### Calculated density of states near the Fermi level, mean nearest-neighbour distance, Fermi velocity and density across crystals of space group P-6m2

Calculations with vdW-DF-cx in VASP supply the density of states near the Fermi level, mean nearest-neighbour distance, Fermi velocity and density of the 8 crystals of space group P-6m2 gathered in the following table.

| crystal | DOS within 0.2 eV of the Fermi level (states/eV per atom) | mean nearest-neighbour distance (Å) | mean Fermi velocity (×10⁵ m/s) | density (g/cm³) |
|---|---|---|---|---|
| TiTaN2 | 0.652 | 2.175 | 2.52 | 10.5 |
| ZnSnN2 | 0.263 | 1.991 | 2.86 | 6.0 |
| TaMoN2 | 0.452 | 2.198 | 4.81 | 12.2 |
| ZnSiN2 | 0.270 | 1.813 | 5.05 | 4.4 |
| AgPd2Sn | 0.362 | 2.686 | 6.65 | 9.5 |
| AgAu2Sn | 0.464 | 2.780 | 8.17 | 12.1 |
| Cu2AgSn | 0.428 | 2.528 | 8.92 | 8.4 |
| Ag2AuSn | 0.286 | 2.890 | 11.54 | 11.7 |

At the top of the range in density stands TaMoN2 with 12.2 g/cm³, while ZnSiN2, with 4.4 g/cm³, sits at the bottom. Broadly, the density of states near the Fermi level and the density move in the same direction: the higher the one, the higher the other, with some exceptions. One exception is TiTaN2: its density of states near the Fermi level is higher than that of TaMoN2 (0.652 states/eV per atom against 0.452 states/eV per atom), yet its density, 10.5 g/cm³, is lower than that of TaMoN2, 12.2 g/cm³.